Calculated maximum atomic spin moment and formation energy for crystals that contain tellurium

The values of maximum atomic spin moment and formation energy shown here for 11 crystals that contain tellurium were obtained from calculations with PBE+U, run in VASP. The mean atomic mass in the table comes from the formula of each crystal rather than from the calculations.

```
crystal	structure	max. spin moment of an atom (μB)	formation energy (eV/atom)	mean atomic mass (u)
Ba2GdInTe5	Cmc2_1	6.9	-1.548	131.64
EuGa2Te4	Cccm	6.8	-0.973	114.54
Gd2Ti2Te2O5	I4/mmm	6.9	-3.029	67.77
Mn3Tl2Te6O18	P-1	4.6	-1.541	56.11
Rb2CoTe2O6	C2/m	2.7	-1.636	52.82
CdFeTe3O8	C2	3.8	-1.549	52.23
Co2Te3O8	C2/c	2.7	-1.489	48.36
MnTeO3	Pnma	4.6	-1.740	46.11
VNi2TeO6	R3	1.8	-1.608	39.19
Li2Ni2TeO6	C2/m	1.8	-1.722	32.26
Li2Mn3TeO8	P6_3mc	4.2	-2.007	31.02
```

Crystals with a larger maximum atomic spin moment tend to have a higher mean atomic mass as well, though not in every case. The comparison of MnTeO3 with Rb2CoTe2O6 runs against the tendency: the maximum atomic spin moment of MnTeO3 is larger (4.6 μB against 2.7 μB), whereas its mean atomic mass is lower (46.11 u against 52.82 u). For EuGa2Te4 and Gd2Ti2Te2O5, the maximum atomic spin moment is nearly equal (6.8 μB against 6.9 μB), whereas the mean atomic mass differs markedly (114.54 u against 67.77 u).

The calculations describe the crystals as given, but they cannot show whether each one can be made, and some have so far existed only on paper.